For 12 films with (11-20) faces we calculated the electron affinity and mean nearest-neighbour distance with PBEsol, using VASP. The results are collected in the table below.

```json
[
  {"crystal": "BiAs(11-20)", "crystal structure": "R3m", "film": "12.6 Å", "electron affinity (eV)": 4.48, "mean nearest-neighbour distance (Å)": 2.7828},
  {"crystal": "KInS2(11-20)", "crystal structure": "R-3m", "film": "7.8 Å", "electron affinity (eV)": 2.83, "mean nearest-neighbour distance (Å)": 2.6638},
  {"crystal": "Na4HgP2(11-20)", "crystal structure": "R-3m", "film": "12.4 Å", "electron affinity (eV)": 2.92, "mean nearest-neighbour distance (Å)": 2.6410},
  {"crystal": "GeSnTeSe(11-20)", "crystal structure": "R3m", "film": "6.3 Å", "electron affinity (eV)": 4.22, "mean nearest-neighbour distance (Å)": 2.6392},
  {"crystal": "GaInSbP(11-20)", "crystal structure": "P3m1", "film": "8.4 Å", "electron affinity (eV)": 3.93, "mean nearest-neighbour distance (Å)": 2.4878},
  {"crystal": "LuYO3(11-20)", "crystal structure": "P3m1", "film": "3.6 Å", "electron affinity (eV)": 1.89, "mean nearest-neighbour distance (Å)": 2.0716},
  {"crystal": "Mg2Zn5Cd3O10(11-20)", "crystal structure": "–", "film": "8 Å, Mg at the surface", "electron affinity (eV)": 4.49, "mean nearest-neighbour distance (Å)": 1.9622},
  {"crystal": "MgSnN2(11-20)", "crystal structure": "P3m1", "film": "3.4 Å", "electron affinity (eV)": 4.32, "mean nearest-neighbour distance (Å)": 1.9589},
  {"crystal": "HfSiC2(11-20)", "crystal structure": "P3m1", "film": "5.0 Å", "electron affinity (eV)": 3.27, "mean nearest-neighbour distance (Å)": 1.9379},
  {"crystal": "InAlN2(11-20)", "crystal structure": "R3m", "film": "8.3 Å", "electron affinity (eV)": 4.35, "mean nearest-neighbour distance (Å)": 1.9151},
  {"crystal": "YCuO2(11-20)", "crystal structure": "R-3m", "film": "5.3 Å", "electron affinity (eV)": 1.86, "mean nearest-neighbour distance (Å)": 1.8908},
  {"crystal": "GaN(11-20)", "crystal structure": "R-3m", "film": "6.3 Å", "electron affinity (eV)": 3.69, "mean nearest-neighbour distance (Å)": 1.6677}
]
```

The largest electron affinity in the table belongs to Mg2Zn5Cd3O10(11-20), and the smallest electron affinity belongs to YCuO2(11-20). There is no clear connection here between electron affinity and mean nearest-neighbour distance. Compare BiAs(11-20) (electron affinity 4.48 eV) with Mg2Zn5Cd3O10(11-20) (electron affinity 4.49 eV). The electron affinity is nearly the same, yet the mean nearest-neighbour distance is 2.7828 Å in one case and 1.9622 Å in the other.